### Computed electron affinity, band gap and ionisation energy of films that contain zirconium

Using HSE06@PBE in GPAW, we calculated the electron affinity, band gap and ionisation energy of 8 films that contain zirconium, which the table below summarizes. The geometries entering these calculations had been relaxed with PBEsol.

```
crystal,crystal structure,film,electron affinity (eV),band gap (eV),ionisation energy (eV)
ZrO2(001),P4_2/mnm,6.5 Å,1.77,5.93,7.7
ZrHfO4(001),P2/c,7.9 Å,1.71,5.44,7.1
ZrSiSO3(110),–,"9 Å, S at the surface",3.65,3.42,7.1
Cs2ZrI6(111),Fm-3m,6.7 Å,3.05,3.23,6.3
CaZrS3(010),Pnma,7.4 Å,3.57,2.37,5.9
ZrS2(001),P2_1/c,15.6 Å,4.00,1.93,5.9
ZrCdN2(10-10),R-3m,3.8 Å,4.06,1.02,5.1
ZrSiC2(10-10),P6_3mc,14.2 Å,2.81,0.69,3.5
```

The band gap mostly increases together with the ionisation energy. Crystals that contain oxygen, 3 in number, have a mean band gap of 4.93 eV, whereas the others have one of 1.85 eV. Of the crystals in the table, ZrO2(001) has the largest band gap (5.93 eV) and ZrSiC2(10-10) the smallest band gap (0.69 eV).